Below are 7 crystals of space group P2_1/c. The columns give their minimum direct gaps. These values come from WC calculations in SIESTA. The geometry of each crystal was first relaxed with PBE. The column for mean atomic mass needs no calculation. It follows directly from the formula.

```
crystal   mean atomic mass (u)  minimum direct gap (eV)
HfO2                        70                    3.913
Ba2As2O5                    56                    3.059
K3GaSe3                     61                    2.187
SrPSe3                      71                    2.182
Ba2Bi2O5                    86                    2.018
SnPS3                       49                    1.814
Ba2Sb2O5                    66                    1.736
```

No clear link between the mean atomic mass and the minimum direct gap appears in this table. The minimum direct gap ranges from 1.736 eV to 3.913 eV. The low end is Ba2Sb2O5. The high end is HfO2.